## Results for crystals of space group I4/mmm that contain nitrogen: mean nearest-neighbour distance and formation energy

Below are calculated values for 15 crystals of space group I4/mmm that contain nitrogen. The table gives the mean nearest-neighbour distance and formation energy, computed with MACE-MPA-0 in MACE. The mean atomic mass column is not computed. It is fixed by the chemical formula.

\begin{tabular}{lrrr}
\hline
crystal & mean atomic mass (u) & mean nearest-neighbour distance (Å) & formation energy (eV/atom) \\
\hline
ZrW2N3 & 83 & 2.12 & -0.6099 \\
W4N3 & 111 & 2.14 & -0.0712 \\
CaZn5B2N6 & 34 & 1.76 & -0.1433 \\
ZrNb2N3 & 53 & 2.20 & -1.2350 \\
Zr3NbN4 & 53 & 2.28 & -1.5492 \\
HfTi2N3 & 53 & 2.10 & -1.7838 \\
Hf4N3 & 108 & 2.23 & -1.6051 \\
ZrTi2N3 & 38 & 2.09 & -1.7098 \\
Ti3CN2 & 31 & 2.11 & -1.5257 \\
FePb2N2 & 100 & 2.03 & 0.5679 \\
ZnPb2N2 & 102 & 2.05 & 0.4729 \\
Hf2TiCN2 & 74 & 2.20 & -1.5688 \\
HfNb2N3 & 68 & 2.19 & -1.2898 \\
Ga8P5N3 & 47 & 2.36 & 0.1690 \\
HfV2N3 & 54 & 2.02 & -1.3107 \\
\hline
\end{tabular}

Of all crystals in the table, Ga8P5N3 has the largest mean nearest-neighbour distance and CaZn5B2N6 the smallest. Here the mean nearest-neighbour distance and the formation energy seem unrelated. Neither tracks the other in a clear way.